For this exercise we calculated the band gap, ionisation energy, surface energy and electron affinity of 14 films with (11-20) faces that contain tellurium with PBE, using Quantum ESPRESSO, and collected the results in the table.

| crystal | crystal structure | film | band gap (eV) | ionisation energy (eV) | surface energy (J/m²) | electron affinity (eV) |
|---|---|---|---|---|---|---|
| Ca2TeSe(11-20) | R-3m | 6.5 Å | 1.1 | 4.032 | 0.72 | 2.97 |
| PtTeSe(11-20) | P3m1 | 3.9 Å | 0.5 | 4.653 | 0.49 | 4.16 |
| SrMgTeSe(11-20) | R3m | 6.5 Å | 1.8 | 4.306 | 0.48 | 2.52 |
| BeTe(11-20) | wurtzite | 12.0 Å | 2.3 | 5.331 | 0.37 | 3.07 |
| Cd3TeS2(11-20) | P-3m1 | 8.0 Å | 0.3 | 5.063 | 0.33 | 4.72 |
| Y2Te2O(11-20) | P-6m2 | 8.0 Å | 0.9 | 4.276 | 0.22 | 3.39 |
| Mg2ZnHgTe4(11-20) | R3m | 11.4 Å | 1.4 | 5.314 | 0.22 | 3.96 |
| ZnTe(11-20) | wurtzite | 6.5 Å | 2.1 | 5.473 | 0.22 | 3.42 |
| MgZn3Te2S2(11-20) | P3m1 | 4.2 Å | 2.8 | 5.762 | 0.20 | 3.01 |
| GeSnTeSe(11-20) | R3m | 8.5 Å | 0.8 | 4.779 | 0.20 | 4.02 |
| Cd4Te3Se(11-20) | R3m | 9.2 Å | 1.3 | 5.399 | 0.19 | 4.09 |
| ZnCdTe2(11-20) | P3m1 | 6.7 Å | 1.9 | 5.462 | 0.18 | 3.59 |
| Pb2TeS(11-20) | R-3m | 4.4 Å | 1.5 | 4.854 | 0.16 | 3.32 |
| Zn2BeHg2Te5(11-20) | R3m | 6.6 Å | 1.2 | 5.186 | 0.15 | 3.95 |

The band gap ranges from 0.3 eV for Cd3TeS2(11-20) to 2.8 eV for MgZn3Te2S2(11-20). Compare the ionisation energy with the band gap: where one is higher, the other is usually larger too. A counterexample is found in Cd3TeS2(11-20) and Ca2TeSe(11-20): 5.063 eV against 4.032 eV in ionisation energy, so Cd3TeS2(11-20) has the higher ionisation energy, but 0.3 eV against 1.1 eV in band gap, so its band gap is smaller.